**A table of volume per atom and density for crystals that contain vanadium**

We calculated the volume per atom and density of 10 crystals that contain vanadium with PBE. The calculations used the unnamed code. The table gives the results. The mean atomic mass follows directly from the composition. It is not computed.

```
crystal         structure  volume per atom (Å³)  density (g/cm³)  mean atomic mass (u)
VO3                I4/mmm                   7.9             5.17                  24.7
VMo3           Cu3Au type                  15.5             9.06                  84.7
VAl4N5               C2/m                   8.5             4.45                  22.9
MgVS3    cubic perovskite                  19.4             2.93                  34.3
VH2              fluorite                   6.2             4.71                  17.7
NbVTe4              P-3m1                  28.2             6.42                 109.0
V2SiN2              P-6m2                  11.3             4.65                  31.6
HfVS3    cubic perovskite                  18.6             5.82                  65.1
VN2                    P1                   7.7             5.69                  26.3
VSi2               P4/nmm                  13.9             4.27                  35.7
```

The volume per atom largely follows the mean atomic mass. Crystals with a higher mean atomic mass mostly show a larger volume per atom. VMo3 and MgVS3 go against this trend. The mean atomic mass of VMo3 is higher (84.7 u against 34.3 u). Yet its volume per atom is smaller: 15.5 Å³ against 19.4 Å³. On average, the volume per atom is 9.2 Å³ for the 3 crystals that contain nitrogen. For the rest, it is 15.7 Å³.